Calculations with PBEsol in ABINIT give the elastic constant C11 and phonon-limited resistivity at 300 K of the 11 crystals of two elements listed below.

```
crystal               C11 (GPa)  resistivity from phonons at 300 K (μΩ cm)
LaMg (CsCl type)          47.37                                         40
Hf4O (Pm-3m)             237.13                                         19
ScSb (rock salt)         170.46                                         15
LuAg (CsCl type)         119.26                                         13
GaRu (CsCl type)         330.07                                         11
ZrRu (CsCl type)         356.79                                          6
In2Pd (antifluorite)     124.95                                          6
VMo (CsCl type)          412.50                                          5
AlRh (CsCl type)         312.57                                          4
AlCo (CsCl type)         301.74                                          4
HfOs (CsCl type)         429.89                                          4
```

There is a tendency for the phonon-limited resistivity at 300 K to be lower in crystals whose elastic constant C11 is higher. The tendency does not hold for ZrRu and AlCo. The elastic constant C11 of ZrRu is higher (356.79 GPa against 301.74 GPa), but its phonon-limited resistivity at 300 K is higher (6 μΩ cm against 4 μΩ cm). Another exception: Hf4O has a higher elastic constant C11 than LuAg (237.13 GPa against 119.26 GPa), yet its phonon-limited resistivity at 300 K is higher, 19 μΩ cm compared with 13 μΩ cm. HfOs has the highest elastic constant C11 in the table, 429.89 GPa, and LaMg has the lowest, at 47.37 GPa.